The table lists the defect formation energy and density of states near the Fermi level of 9 tellurium vacancies, calculated at the PBE level with CP2K.

| crystal | crystal structure | defect | defect formation energy (eV) | DOS within 0.4 eV of the Fermi level (states/eV per atom) |
|---|---|---|---|---|
| B2TeS2 | – | Te vacancy, sheet, cell of 34 atoms | 0.16 | 0.34 |
| PtTe2 | CdI2 type | Te vacancy, cell of 26 atoms | 1.09 | 0.41 |
| Pt3Te5Se | R3 | Te vacancy (site 2 of 3), cell of 35 atoms | 1.57 | 0.39 |
| PtTe | R-3m | Te vacancy, −1% biaxial strain in the (0001) plane, cell of 27 atoms | 1.81 | 0.52 |
| WTe2 | – | Te vacancy (site 1 of 2), sheet, cell of 35 atoms | 1.85 | 0.25 |
| CuBiTeO | P4/nmm | Te vacancy, cell of 31 atoms | 1.95 | 0.15 |
| PtTeSe | – | Te vacancy (site 1 of 3), sheet, cell of 35 atoms | 2.14 | 0.27 |
| NbRe3Te4S4 | R3m | Te vacancy (next to 3 Re), cell of 23 atoms | 2.59 | 0.48 |
| ScTe | P6_3/mmc | Te vacancy (site 2 of 2), cell of 31 atoms | 3.58 | 0.78 |

Within this table, no clear relation between the density of states near the Fermi level and the defect formation energy is apparent. The density of states near the Fermi level ranges from 0.15 states/eV per atom for the Te vacancy in CuBiTeO to 0.78 states/eV per atom for the Te vacancy in ScTe.

The defects considered are neutral. Their energies are given for atoms exchanged with the pure elements.